# Calculated defect formation energy, maximum gap near the Fermi level and maximum shift of a host atom of point defects in crystals that contain indium

The table below gives the defect formation energy, maximum gap near the Fermi level and maximum shift of a host atom of 11 point defects in crystals that contain indium. All values were obtained from PBEsol calculations carried out in GPAW 26.7.0.

| crystal | crystal structure | defect | defect formation energy (eV) | max. gap near the Fermi level (eV) | max. shift of a host atom (Å) |
|---|---|---|---|---|---|
| InSb3Te6 | – | Te-on-Sb antisite (site 1 of 3), sheet, cell of 20 atoms | 0.8 | 0.25 | 0.09 |
| ZnIn2Se4 | I-4 | In vacancy (site 1 of 2), cell of 34 atoms | 3.8 | 0.25 | 1.37 |
| Al2Ga3In2As7 | Cm | In-on-Al antisite (site 2 of 2), cell of 28 atoms | 0.5 | 0.40 | 0.14 |
| GaInSe2 | – | Se vacancy (next to 3 Ga), sheet, cell of 35 atoms | 3.1 | 0.54 | 0.23 |
| InCuGeSe4 | I-4 | Cu-on-In antisite, cell of 35 atoms | 1.6 | 0.60 | 0.25 |
| AlIn5P6 | Cm | Al-on-In antisite (site 3 of 5), cell of 24 atoms | -0.7 | 1.00 | 0.14 |
| Al3InP4 | P-43m | P vacancy, cell of 31 atoms | 3.6 | 1.13 | 0.78 |
| Al5InAs5P | Cm | In-on-Al antisite (site 3 of 5), cell of 36 atoms | 0.5 | 1.19 | 0.14 |
| ScAlInN3 | P3m1 | Sc-on-Al antisite, −1.5% biaxial strain in the (0001) plane, cell of 24 atoms | -1.3 | 1.27 | 0.09 |
| ScNb2InO8 | P2 | O vacancy (next to 1 In, 1 Nb and 1 Sc), cell of 23 atoms | 5.2 | 1.90 | 0.96 |
| ScAl2InO6 | R3 | In-on-Al antisite (site 1 of 2), cell of 40 atoms | 4.1 | 3.39 | 0.23 |

In general, the defect formation energy tends to be higher where the maximum shift of a host atom is larger. The comparison of the Al-on-In antisite in AlIn5P6 with the Te-on-Sb antisite in InSb3Te6 runs counter to this trend. Although the Al-on-In antisite in AlIn5P6 has the larger maximum shift of a host atom of the two (0.14 Å against 0.09 Å), its defect formation energy is lower (-0.7 eV against 0.8 eV). A further exception is the P vacancy in Al3InP4: its maximum shift of a host atom of 0.78 Å is larger than that of the In-on-Al antisite in ScAl2InO6 (0.23 Å), yet its defect formation energy, 3.6 eV, is lower than the 4.1 eV found for the In-on-Al antisite in ScAl2InO6.

All defects are treated in the neutral charge state, with the elemental phases as the reservoirs for added or removed atoms.